Table of mean nearest-neighbour distance and maximum atomic spin moment for films with (100) faces

The table below lists the mean nearest-neighbour distance and maximum atomic spin moment of 9 films with (100) faces. All values were calculated with PBEsol in the unnamed plane-wave code.

```
crystal	crystal structure	film	mean nearest-neighbour distance (Å)	max. spin moment of an atom (μB)
Sr2FeCuSO3(100)	P4/nmm	3.8 Å	2.106	3.48
MgMnGe(100)	P4/nmm	3.8 Å	2.499	2.78
MnFe5(100)	P2/m	4.8 Å	2.277	2.63
Ta5V3Pd(100)	–	10 Å, V at the surface	2.701	1.88
FeCoB2(100)	Pmn2_1	7.5 Å	1.924	1.82
AlCoCu3(100)	–	7 Å, Al at the surface	2.463	1.23
Zn2AgRu(100)	–	7 Å, Ag at the surface	2.582	0.73
CoRuSiGe(100)	–	14 Å, Ge at the surface	2.326	0.62
ThCo2As2(100)	P4/nmm	4.1 Å	2.359	0.00
```

Looking at the mean nearest-neighbour distance column, Ta5V3Pd(100) comes out on top with 2.701 Å and FeCoB2(100) at the bottom with 1.924 Å. Knowing the maximum atomic spin moment of a crystal in this set says little about its mean nearest-neighbour distance.